Crystals that contain lead, calculated minimum optical phonon frequency, maximum zone-centre phonon frequency without LO shift and band gap

The table below lists the minimum optical phonon frequency, maximum zone-centre phonon frequency without LO shift and band gap of 8 crystals that contain lead, calculated at the PBEsol level with VASP 6.6.1.

| crystal | structure | min. optical phonon at Γ (cm⁻¹) | max. phonon at Γ, no LO shift (cm⁻¹) | band gap (eV) |
|---|---|---|---|---|
| Ca2ZrPbO6 | Fm-3m | −239.35 | 830.6 | 2.88 |
| Ta2PbBi2O9 | I4/mmm | −72.93 | 769.0 | 1.92 |
| SrTiSnPbO6 | P4mm | −101.50 | 745.4 | 1.73 |
| MoPbO3 | cubic perovskite | 45.97 | 582.8 | 0.00 |
| Si5Sn2Pb | Cmm2 | 31.99 | 415.5 | 0.00 |
| MgPbTeSe | P3m1 | 12.81 | 275.2 | 0.92 |
| CdPbTe2 | P-4m2 | 21.27 | 132.8 | 0.49 |
| Sn2Pb | antifluorite | 70.99 | 94.8 | 0.00 |

The highest minimum optical phonon frequency belongs to Sn2Pb (70.99 cm⁻¹) and the lowest to Ca2ZrPbO6 (−239.35 cm⁻¹). A higher minimum optical phonon frequency tends to go with a smaller band gap, although not in every case. Compare Ta2PbBi2O9 with SrTiSnPbO6: minimum optical phonon frequency −72.93 cm⁻¹ against −101.50 cm⁻¹, band gap 1.92 eV against 1.73 eV. Here the higher minimum optical phonon frequency comes with a larger band gap, contrary to the tendency. Averaged over the 4 crystals that contain oxygen, the minimum optical phonon frequency is −91.95 cm⁻¹. For the others the mean is 34.27 cm⁻¹.

In the table of phonon frequencies, a negative value denotes an imaginary frequency. Where one appears, the structure is not stable in this form.